Crystals that contain indium: effective electron mass and band gap

For 15 crystals that contain indium, the effective electron mass and band gap were calculated with vdW-DF-cx, using SIESTA. The results are given in the following table. The atomic positions and cell shapes were taken from an earlier relaxation with PBEsol. The mean atomic mass given in the table was not a result of the calculations but followed directly from the chemical formula.

| crystal | structure | mean atomic mass (u) | electron mass (mₑ) | band gap (eV) |
|---|---|---|---|---|
| InPO4 | P3_121 | 35 | 0.50 | 3.19 |
| AlGa2InO6 | R3 | 38 | 0.24 | 2.61 |
| AlInO3 | R3c | 38 | 0.29 | 2.44 |
| AlGaIn2O6 | R3 | 42 | 0.23 | 2.13 |
| AlIn3O6 | R3 | 47 | 0.20 | 1.72 |
| Y4AlGaIn4N10 | P2/m | 53 | 0.17 | 1.35 |
| Sc3In2N5 | R-3m | 43 | 0.59 | 1.18 |
| InAlN2 | P3m1 | 42 | 0.16 | 1.09 |
| AlGa2In3P6 | P31m | 58 | 0.14 | 1.08 |
| AlIn4P5 | R3m | 64 | 0.09 | 1.07 |
| ScInN2 | Pmma | 47 | 0.24 | 1.04 |
| ScInN2 | R-3m | 47 | 0.40 | 1.00 |
| AlGa2In3N6 | P31m | 50 | 0.10 | 0.66 |
| AlIn3Cu4O8 | C2/m | 47 | 0.47 | 0.54 |
| AlIn4As3P2 | I-4m2 | 77 | 0.04 | 0.50 |

The largest band gap in the table was found for InPO4 (3.19 eV), the smallest for AlIn4As3P2 (0.50 eV). On the whole, the mean atomic mass decreased as the band gap increased, so that crystals with a larger band gap mostly had a lower mean atomic mass. An exception to this tendency was AlGa2In3P6: its band gap was larger than that of AlIn3Cu4O8 (1.08 eV against 0.54 eV), yet its mean atomic mass was higher (58 u against 47 u). A further exception was Y4AlGaIn4N10, which had a larger band gap than ScInN2 (Pmma) (1.35 eV against 1.04 eV), yet its mean atomic mass of 53 u was higher than that of ScInN2 (Pmma), at 47 u. For InAlN2 and AlIn4P5, the band gap nearly coincided (1.09 eV against 1.07 eV), but the mean atomic mass did not (42 u against 64 u).